The table lists the surface energy and mean nearest-neighbour distance of 15 films that contain nickel, calculated with MEAM in LAMMPS 22 Jul 2025.

```
crystal          crystal structure    film  surface energy (J/m²)  mean nearest-neighbour distance (Å)
Fe2Ni(001)                  I4/mmm  11.1 Å                  2.469                                 2.52
VNi2(010)                     Immm   3.6 Å                  2.465                                 2.50
Fe2CoNi(100)                  Imm2   6.2 Å                  2.206                                 2.44
FeNi2(001)                  I4/mmm   5.3 Å                  2.116                                 2.47
CoNi(110)                   P4/mmm   5.2 Å                  2.001                                 2.44
Fe3Ni(111)              Cu3Au type   4.1 Å                  1.983                                 2.48
Al4Ni3(001)                   C2/m  18.6 Å                  1.858                                 2.50
NiCu(110)                     C2/m   7.2 Å                  1.756                                 2.45
Ni3Pd2(001)                   C2/m  10.9 Å                  1.713                                 2.51
MnCoNi2(110)                 F-43m   4.0 Å                  1.648                                 2.40
Al3CoNi2(110)               P4/mmm   8.0 Å                  1.503                                 2.44
Ni2Cu5(100)                   C2/m   8.2 Å                  1.425                                 2.47
TiAl3Ni2(10-10)              P-3m1   4.8 Å                  1.402                                 2.54
Al3Ni2(0001)                 P-3m1  19.7 Å                  1.173                                 2.45
Al5Ni(100)                    C2/m   6.7 Å                  0.554                                 2.66
```

No clear trend links the mean nearest-neighbour distance to the surface energy across these crystals. The mean nearest-neighbour distance ranges from 2.40 Å for MnCoNi2(110) to 2.66 Å for Al5Ni(100). CoNi(110) and Al3Ni2(0001) share almost the same mean nearest-neighbour distance (2.44 Å and 2.45 Å). The surface energy still differs clearly, 2.001 J/m² for CoNi(110) against 1.173 J/m² for Al3Ni2(0001).